Calculations with r2SCAN in the unnamed code gave the effective electron mass, bulk modulus and lattice parameter a of the 6 crystals of space group Fm-3m that contain oxygen listed here.

| crystal | electron mass (mₑ) | bulk modulus (GPa) | a (Å) |
|---|---|---|---|
| Sr2HfPbO6 | 0.34 | 153.12 | 8.3369 |
| KLaZr2O6 | 2.91 | 172.02 | 8.2762 |
| KLaHf2O6 | 3.66 | 180.25 | 8.2188 |
| Ba2TaAlO6 | 0.93 | 178.10 | 7.9737 |
| KLaTi2O6 | 0.60 | 196.70 | 7.8027 |
| SrCaTi2O6 | 0.59 | 191.96 | 7.7606 |

Between the effective electron mass and the lattice parameter a, the table revealed no consistent tendency. Of the crystals listed, KLaHf2O6 had the largest effective electron mass, 3.66 mₑ, and Sr2HfPbO6 had the smallest effective electron mass, 0.34 mₑ.